Table of work function and density of states near the Fermi level for films with (001) faces

The table lists 17 films with (001) faces with their work function and density of states near the Fermi level. All values were calculated with r2SCAN in GPAW 26.7.0. The crystal structures were relaxed beforehand with PBE.

| crystal | crystal structure | film | work function (eV) | DOS within 0.2 eV of the Fermi level (states/eV per atom) |
|---|---|---|---|---|
| HfC(001) | – | 12 Å, Hf at the surface | 4.18 | 0.13 |
| TiC(001) | – | 9 Å, Ti at the surface | 4.49 | 0.15 |
| SiC(001) | rock salt | 16.2 Å | 4.62 | 0.19 |
| Ag(001) | fcc | 12.4 Å | 4.22 | 0.27 |
| Co2MoB4(001) | Immm | 18.6 Å | 5.04 | 0.33 |
| V2B3(001) | Cmcm | 7.5 Å | 4.73 | 0.37 |
| HfP(001) | rock salt | 15.7 Å | 3.68 | 0.39 |
| Ga2Co(001) | P4/mmm | 22.8 Å | 4.26 | 0.44 |
| Al2Ni(001) | – | 12 Å, Al at the surface | 4.12 | 0.44 |
| S(001) | Cmmm | 10.3 Å | 6.19 | 0.49 |
| ScAg2(001) | – | 14 Å, Ag at the surface | 4.43 | 0.69 |
| InSb2(001) | – | 7 Å, Sb at the surface | 4.74 | 0.71 |
| TiSi(001) | Pnma | 12.5 Å | 4.11 | 0.73 |
| Mo3Ge4As2(001) | – | 12 Å, As at the surface | 4.82 | 0.76 |
| Ta2W7(001) | – | 14 Å, Ta at the surface | 4.15 | 0.81 |
| TiGe2(001) | Fddd | 8.8 Å | 3.92 | 0.87 |
| W2Mo3(001) | – | 8 Å, W at the surface | 4.15 | 1.29 |

The density of states near the Fermi level ranges from 0.13 states/eV per atom for HfC(001) to 1.29 states/eV per atom for W2Mo3(001). For these crystals, the density of states near the Fermi level and the work function do not seem to be related. Group the crystals that contain carbon. There are 3 of them, with a mean density of states near the Fermi level of 0.16 states/eV per atom. The others average 0.61 states/eV per atom.